Listed below are 14 crystals that contain gallium together with their formation energy, density, mean nearest-neighbour distance and lattice thermal conductivity at 300 K. Each value is the result of a PET-OMat-S calculation performed in UPET 0.3.1.

| crystal | formation energy (eV/atom) | density (g/cm³) | mean nearest-neighbour distance (Å) | lattice thermal conductivity at 300 K (W/(m K)) |
|---|---|---|---|---|
| GaAl3N4 (P-43m) | -1.212 | 3.927 | 1.9144 | 104 |
| GaAlN2 (I-42d) | -0.982 | 4.628 | 1.9198 | 81 |
| AlGa3P4 (I-42m) | -0.473 | 3.580 | 2.3820 | 46 |
| AlGa2As3 (I-4m2) | -0.381 | 4.564 | 2.4860 | 27 |
| Al3Ga2InAs6 (P3m1) | -0.370 | 4.418 | 2.5020 | 18 |
| GaIn4As2P3 (Imm2) | -0.244 | 4.836 | 2.5626 | 17 |
| Al3GaIn2As6 (P3m1) | -0.344 | 4.500 | 2.5153 | 15 |
| GaSb (R-3m) | -0.074 | 5.222 | 2.6059 | 14 |
| GaInSbAs (Pmc2_1) | -0.164 | 5.303 | 2.6244 | 10 |
| Al3GaIn2Sb6 (P3m1) | -0.114 | 4.766 | 2.7280 | 9 |
| Ga5In3Sb8 (I-4m2) | -0.115 | 5.334 | 2.7353 | 9 |
| ScGaN2 (R-3m) | -0.970 | 5.551 | 2.1901 | 8 |
| GaIn4Sb2P3 (Imm2) | -0.156 | 4.958 | 2.6300 | 8 |
| Ga2In2Bi3As (Pmm2) | -0.003 | 6.492 | 2.7598 | 3 |

A higher density mostly goes together with a lower lattice thermal conductivity at 300 K in this table. One departure from the trend concerns GaAlN2 and Al3Ga2InAs6. With a density of 4.628 g/cm³, GaAlN2 lies above Al3Ga2InAs6 at 4.418 g/cm³, but its lattice thermal conductivity at 300 K, 81 W/(m K), is higher than that of Al3Ga2InAs6, 18 W/(m K). With a density of 4.628 g/cm³, GaAlN2 is close to AlGa2As3 (4.564 g/cm³). Their lattice thermal conductivities at 300 K, however, are clearly different: 81 W/(m K) for GaAlN2 and 27 W/(m K) for AlGa2As3.